For 19 crystals that contain ruthenium, the Poisson's ratio, elastic constant C11 and density given below were calculated with PBE, using VASP 6.6.1.

```
crystal,structure,Poisson's ratio,C11 (GPa),density (g/cm³)
NiPtRu2,P4mm,0.273,500.5,13.947
Ru2W,P-3m1,0.370,491.9,14.327
PtRu3,Cu3Au type,0.239,487.5,14.579
CoRu2W,P4/mmm,0.272,450.4,13.695
TaAlRu2,Heusler,0.268,430.2,11.523
TaRu3,Cu3Au type,0.298,393.9,13.585
Al2RhRu,Heusler,0.256,363.1,7.950
AlRu2Mo,Heusler,0.344,323.4,9.444
Al2CoRu,Heusler,0.254,322.2,7.029
TiTaRu2,Heusler,0.357,311.1,11.682
LiTaRu2,Heusler,0.342,287.6,11.345
RuMoSi,half-Heusler,0.340,284.0,7.642
La2AlRuO6,P4/mmm,0.330,275.8,7.036
RuTe2,Pa-3,0.223,246.5,8.775
AlCoAgRu,F-43m,0.379,185.9,8.672
AlNiAgRu,F-43m,0.387,185.5,8.670
Ag3Ru,Cu3Au type,0.390,135.8,10.495
LiGa2Ru,Heusler,0.334,135.3,7.358
LiIn2Ru,Heusler,0.311,121.5,8.084
```

- Of the crystals listed, NiPtRu2 has the highest elastic constant C11 (500.5 GPa) and LiIn2Ru the lowest (121.5 GPa).
- The elastic constant C11 and the density tend to increase together across the table.
- Although Al2CoRu has a higher elastic constant C11 than Ag3Ru (322.2 GPa and 135.8 GPa), its density of 7.029 g/cm³ is lower than the 10.495 g/cm³ of Ag3Ru.
- The 3 crystals that contain silver have a mean elastic constant C11 of 169.1 GPa, the others a mean of 339.1 GPa.

Volumes calculated with PBE tend to exceed measured values by a small amount, so the resulting densities are somewhat low.